I calculated the mean nearest-neighbour distance and elastic constant C13 of 9 crystals that contain tin with PET-OMAD-S in UPET, and the table below lists the results.

| crystal | structure | mean nearest-neighbour distance (Å) | C13 (GPa) |
|---|---|---|---|
| Sn4Se3S5 | R3m | 2.610 | 15 |
| NaSn | P4/mmm | 3.198 | 20 |
| MgSnTeSe | R3m | 2.887 | 35 |
| CaLi2HfSn4 | P4/mmm | 3.070 | 36 |
| SrSnBi2 | I4/mmm | 3.431 | 38 |
| In2AgSn2 | I4/mmm | 3.115 | 45 |
| CaLaSn6 | P4/mmm | 3.312 | 46 |
| Si7Sn3 | I-4m2 | 2.461 | 54 |
| Ge2Sn3C | I-4m2 | 2.448 | 54 |

There is no clear trend linking the elastic constant C13 to the mean nearest-neighbour distance across these rows.